The elastic constant C12 and estimated Vickers hardness shown here for 16 crystals of three elements come from PBEsol calculations run in the unnamed code.

| crystal | structure | C12 (GPa) | estimated Vickers hardness (GPa) |
|---|---|---|---|
| In3AsP2 | I-4m2 | 29 | 4.5 |
| AlIn6Sb7 | R3 | 30 | 3.1 |
| In6BSb7 | R3 | 32 | 3.4 |
| GaIn5Sb6 | P3m1 | 32 | 3.1 |
| SiGe2Sn3 | P3m1 | 34 | 5.0 |
| GaIn6As7 | R3 | 39 | 4.2 |
| Ga2In5As7 | R3m | 39 | 4.3 |
| GaIn6P7 | R3 | 46 | 5.2 |
| GaIn5P6 | P3m1 | 49 | 5.1 |
| Al4AsP3 | R3m | 54 | 6.7 |
| Si2Ge3C | P3m1 | 54 | 8.7 |
| B4AsP3 | R3m | 62 | 23.1 |
| In3AsN2 | I-4m2 | 79 | 4.1 |
| Al4PN3 | P3m1 | 94 | 11.2 |
| Si4SnC5 | P3m1 | 99 | 22.8 |
| Ga2In5N7 | R3m | 100 | 8.9 |

Of all entries, Ga2In5N7 has the highest elastic constant C12, at 100 GPa, and In3AsP2 the lowest, at 29 GPa. Elastic constant C12 and estimated Vickers hardness tend to rise together here: a higher estimated Vickers hardness mostly comes with a higher elastic constant C12. Against the tendency, GaIn6P7 has a higher estimated Vickers hardness than In3AsN2 (5.2 GPa against 4.1 GPa) and still an elastic constant C12 that is lower, 46 GPa against 79 GPa. The comparison of B4AsP3 with Ga2In5N7 gives one more exception. Here B4AsP3 shows the higher estimated Vickers hardness, 23.1 GPa against 8.9 GPa, whereas its elastic constant C12 of 62 GPa is lower than the value of 100 GPa for Ga2In5N7. A mean elastic constant C12 of 91 GPa is found for the 3 crystals that contain nitrogen, against 46 GPa for the others.